## Calculated minimum optical phonon frequency, volume per atom, maximum zone-centre phonon frequency without LO shift and density for crystals that contain indium

Below you'll find minimum optical phonon frequency, volume per atom, maximum zone-centre phonon frequency without LO shift and density for 10 crystals that contain indium. These are calculated values (PBE, run in VASP).

```
crystal            structure  min. optical phonon at Γ (cm⁻¹)  volume per atom (Å³)  max. phonon at Γ, no LO shift (cm⁻¹)  density (g/cm³)
InAuPdPt                Pmm2                             72.4                17.232                                165.38             14.8
Y3InN4                  C2/m                             91.1                14.356                                544.85              6.3
In3As2N                I-4m2                             40.1                24.370                                366.74              5.8
YInN2                   P3m1                             99.9                17.151                                515.02              5.6
Sc2InBN4                Cmmm                           -630.6                10.909                                681.77              5.2
SrIn2Si2              I4/mmm                             65.4                25.057                                368.01              4.9
GaIn3As2P2             P-4m2                             47.8                26.496                                306.34              4.9
BaInF3      cubic perovskite                           -201.8                21.931                                192.50              4.7
Na2InSn             P6_3/mmc                            -45.2                29.799                                162.09              3.9
KInBr2                 P-3m1                             18.7                37.999                                121.70              3.4
```

The highest density here belongs to InAuPdPt, at 14.8 g/cm³. The lowest density belongs to KInBr2, at 3.4 g/cm³. As a rule, a higher density goes along with a smaller volume per atom in this table, though it doesn't hold for every pair. It doesn't hold for InAuPdPt and Sc2InBN4. With 14.8 g/cm³ against 5.2 g/cm³, InAuPdPt has the higher density of the two, yet its volume per atom (17.232 Å³) is larger than that of Sc2InBN4 (10.909 Å³). Why is InAuPdPt denser when its volume per atom is larger? Its atoms are heavier on average, 153.32 u versus 33.95 u for Sc2InBN4, and with density being mean atomic mass divided by volume per atom, that's the whole story.

Keep in mind that PBE tends to overestimate volumes a little, which makes the densities slightly too low. One thing to keep in mind with these phonon frequencies: the negative ones stand for imaginary frequencies, which point to the structure being unstable in this form.